Calculated Debye temperature and formation energy of crystals that contain tin

This table collects calculated Debye temperature and formation energy for 11 crystals that contain tin, obtained with optB88-vdW as implemented in CP2K 2026.2.

\begin{tabular}{lrrr}
\hline
crystal & structure & elastic Debye temperature (K) & formation energy (eV/atom) \\
\hline
CsSnI2Cl & P4/mmm & 137.8 & -1.399 \\
AuSnAs & C2 & 188.0 & -0.020 \\
CsSnICl2 & P4/mmm & 151.3 & -1.520 \\
GeSn2Te2Se & P-3m1 & 237.8 & -0.293 \\
SiSn & zinc blende & 319.8 & 0.174 \\
Si7Ge4Sn3 & Cm & 381.1 & 0.104 \\
SnPb3Te4 & Pm-3m & 180.2 & -0.412 \\
SiSn & R-3m & 260.6 & 0.264 \\
SnPbTeS & P4/mmm & 211.1 & -0.420 \\
Si2Ge3Sn & Imm2 & 359.7 & 0.062 \\
GeSnN2 & R-3m & 451.6 & 0.514 \\
\hline
\end{tabular}

- Where the Debye temperature is higher, the formation energy is in most cases higher too.
- This does not hold for Si7Ge4Sn3 and SiSn (R-3m). The Debye temperature of Si7Ge4Sn3 is higher (381.1 K against 260.6 K), while its formation energy is lower (0.104 eV/atom against 0.264 eV/atom).
- The Debye temperature ranges from 137.8 K for CsSnI2Cl to 451.6 K for GeSnN2.
- Split by whether they contain germanium, the crystals give mean values of Debye temperature of 357.6 K for the 4 that do and 207.0 K for those that do not.